## Density, formation energy and volume per atom of crystals of space group P6_3/mmc

Calculation setup: r2SCAN, code unnamed. The table gives density, formation energy and volume per atom for 7 crystals of space group P6_3/mmc. The mean atomic mass is not a calculated result. It follows directly from the formula.

| crystal | density (g/cm³) | formation energy (eV/atom) | volume per atom (Å³) | mean atomic mass (u) |
|---|---|---|---|---|
| RbAuTe2 | 6.7 | −0.317 | 33.509 | 134 |
| LiSnPb | 7.0 | −0.104 | 26.233 | 111 |
| Na9Si4 | 1.7 | 0.028 | 23.488 | 25 |
| ZrPt3 | 17.2 | −1.103 | 16.291 | 169 |
| MnAl2Si | 4.2 | −0.196 | 13.554 | 34 |
| Ta3SiC2 | 12.9 | −0.615 | 12.788 | 99 |
| Cu3Pd | 10.0 | −0.095 | 12.378 | 74 |

As mean atomic mass goes up, formation energy mostly goes down: entries with a higher mean atomic mass usually show a lower formation energy. RbAuTe2 goes against this: its mean atomic mass is higher than that of Ta3SiC2 (134 u against 99 u), yet its formation energy is higher (−0.317 eV/atom against −0.615 eV/atom). The highest formation energy in the table belongs to Na9Si4 (0.028 eV/atom), the lowest to ZrPt3 (−1.103 eV/atom).